Calculated electron affinity, mean nearest-neighbour distance and minimum direct gap of films that contain antimony

The table below lists the electron affinity, mean nearest-neighbour distance and minimum direct gap of 10 films that contain antimony, calculated at the PBEsol level with VASP 6.6.1.

| crystal | crystal structure | film | electron affinity (eV) | mean nearest-neighbour distance (Å) | minimum direct gap (eV) |
|---|---|---|---|---|---|
| Al2In3Sb4As(11-20) | R3m | 6.7 Å | 4.674 | 2.675 | 0.336 |
| GaInSbP(11-20) | R3m | 6.4 Å | 4.665 | 2.463 | 0.532 |
| Al4GaSb5(010) | Imm2 | 10.9 Å | 4.338 | 2.655 | 1.079 |
| Al3SbAs2(11-20) | P3m1 | 8.3 Å | 4.316 | 2.479 | 1.093 |
| Ga4InSb4P(010) | Cm | 8.6 Å | 3.994 | 2.542 | 0.671 |
| GaSb(11-20) | wurtzite | 8.6 Å | 3.906 | 2.626 | 1.274 |
| GaIn4Sb5(100) | Imm2 | 9.1 Å | 3.905 | 2.748 | 0.670 |
| GaInSb2(11-20) | P3m1 | 4.5 Å | 3.810 | 2.649 | 1.255 |
| In2SbP(11-20) | P3m1 | 4.4 Å | 3.689 | 2.562 | 1.559 |
| AlIn2Sb2N(11-20) | P3m1 | 4.1 Å | 3.679 | 2.316 | 1.581 |

Of all entries, Al2In3Sb4As(11-20) shows the largest electron affinity, 4.674 eV, and AlIn2Sb2N(11-20) the smallest, 3.679 eV. A smaller electron affinity is mostly found in crystals whose minimum direct gap is larger. Not all pairs follow the trend. For Al3SbAs2(11-20), the minimum direct gap is larger than for GaIn4Sb5(100) (1.093 eV against 0.670 eV), while the electron affinity of Al3SbAs2(11-20) (4.316 eV) is larger than that of GaIn4Sb5(100) (3.905 eV).